## Computed volumes per atom for crystals of space group I4/m

The following table gives calculated values of volumes per atom for 9 crystals of space group I4/m. The calculations were carried out in VASP at the PBE level. Unlike the other columns, the mean atomic mass was not calculated but derived from the formula of each crystal.

| crystal | mean atomic mass (u) | volume per atom (Å³) |
|---|---|---|
| Na2H5 | 7.29 | 14.58 |
| AlO4 | 18.20 | 11.69 |
| CdS5 | 45.45 | 22.75 |
| TaW4 | 183.26 | 16.91 |
| Hf5H2 | 127.78 | 16.87 |
| Sc4Al | 41.36 | 22.31 |
| Sb2Se5 | 91.20 | 28.51 |
| W5C | 155.20 | 14.55 |
| KRu4 | 88.68 | 16.68 |

At the upper end of the volume per atom values stands Sb2Se5 with 28.51 Å³, and at the lower end stands AlO4 with 11.69 Å³. In the present set, the mean atomic mass varies without any clear dependence on the volume per atom. Although the volume per atom is almost identical for TaW4 (16.91 Å³) and KRu4 (16.68 Å³), their mean atomic mass differs markedly, at 183.26 u against 88.68 u.